The entries in the table are the densities of states near the Fermi level of 9 crystals that contain gallium, computed with PBE in CP2K. Before these calculations, the structures were relaxed with a different method, PBEsol. The column with the mean atomic mass is taken from the formula of each crystal rather than computed.

```
crystal,structure,mean atomic mass (u),DOS within 0.2 eV of the Fermi level (states/eV per atom)
Ti2Ga6C,Fm-3m,58,0.8
La2Al2GaAs,Imm2,79,0.2
GaPt,P2_13,132,0.2
Ga2CS,P6_3/mmc,46,0.2
LaLuGa2S6,P4/mmm,65,0.2
Ga2Fe3Mo3,R-3m,74,0.7
La2TiGaO6,P4/mmm,49,0.3
GaInSb2,Pmmn,107,0.5
Cr3GaB4,Pmmm,34,0.6
```

The mean density of states near the Fermi level is 0.2 states/eV per atom for the 3 crystals that contain lanthanum and 0.5 states/eV per atom for all other crystals in the table. Knowing the mean atomic mass of a crystal in this table tells us little about its density of states near the Fermi level.